Below are 8 crystals that contain hydrogen. For each one, the table shows the transverse speed of sound and Poisson's ratio that come out of our LDA calculations in VASP.

| crystal | structure | transverse speed of sound (km/s) | Poisson's ratio |
|---|---|---|---|
| LiH | rock salt | 7.457 | 0.07 |
| NaLi3H4 | Pm-3m | 5.802 | 0.12 |
| MgH2 | rutile | 4.743 | 0.25 |
| CaMgFeH6 | F-43m | 4.302 | 0.21 |
| BaCaLi2H6 | Fm-3m | 4.070 | 0.11 |
| KH | rock salt | 2.783 | 0.21 |
| K2HCl | P4/mmm | 2.529 | 0.27 |
| HfTiH4 | P4/mmm | 2.061 | 0.40 |

HfTiH4 has the highest Poisson's ratio in the table, 0.40, and LiH has the lowest, 0.07. If we compare any two crystals, the one with the higher Poisson's ratio most often has the lower transverse speed of sound. MgH2 breaks this: its Poisson's ratio is 0.25 against 0.11 for BaCaLi2H6, so it has the higher Poisson's ratio, yet its transverse speed of sound of 4.743 km/s is higher than the 4.070 km/s of BaCaLi2H6. Group the 3 crystals that contain lithium together, and their mean Poisson's ratio comes to 0.10. The rest come to 0.27.